For 9 point defects in crystals that contain oxygen, the density of states near the Fermi level and maximum atomic spin moment were calculated with r2SCAN in the unnamed plane-wave code. The values are given below.

<table>
<tr><th>crystal</th><th>crystal structure</th><th>defect</th><th>DOS within 0.4 eV of the Fermi level (states/eV per atom)</th><th>max. spin moment of an atom (μB)</th></tr>
<tr><td>VO2</td><td>P4_2/mnm</td><td>Mo-doped, cell of 24 atoms</td><td>0.4</td><td>1.22</td></tr>
<tr><td>TiNbRu2O8</td><td>Cmmm</td><td>H interstitial, cell of 25 atoms</td><td>0.3</td><td>0.81</td></tr>
<tr><td>SrRuO3</td><td>Imma</td><td>F-doped, cell of 30 atoms</td><td>0.3</td><td>1.11</td></tr>
<tr><td>NbVO4</td><td>I4_1md</td><td>Nb-on-V antisite, cell of 36 atoms</td><td>0.3</td><td>1.70</td></tr>
<tr><td>TiTaO4</td><td>I4_1md</td><td>Co-doped, cell of 36 atoms</td><td>0.2</td><td>2.53</td></tr>
<tr><td>Sr2Fe2Se2OF2</td><td>I4/mmm</td><td>Sr vacancy, cell of 35 atoms</td><td>0.2</td><td>3.58</td></tr>
<tr><td>Ba2NbFeO6</td><td>P4/mmm</td><td>O vacancy (next to 1 Fe and 1 Nb), cell of 29 atoms</td><td>0.2</td><td>3.66</td></tr>
<tr><td>Sr2TiNbO6</td><td>P4/mmm</td><td>Co-doped, cell of 40 atoms</td><td>0.1</td><td>2.38</td></tr>
<tr><td>Gd2BiO2</td><td>I4/mmm</td><td>10% F</td><td>0.1</td><td>6.91</td></tr>
</table>

The density of states near the Fermi level and the maximum atomic spin moment tend to move in opposite directions. An exception is the O vacancy in Ba2NbFeO6: its density of states near the Fermi level is higher than that of Co-doped Sr2TiNbO6 (0.2 states/eV per atom against 0.1 states/eV per atom), yet its maximum atomic spin moment is larger (3.66 μB against 2.38 μB).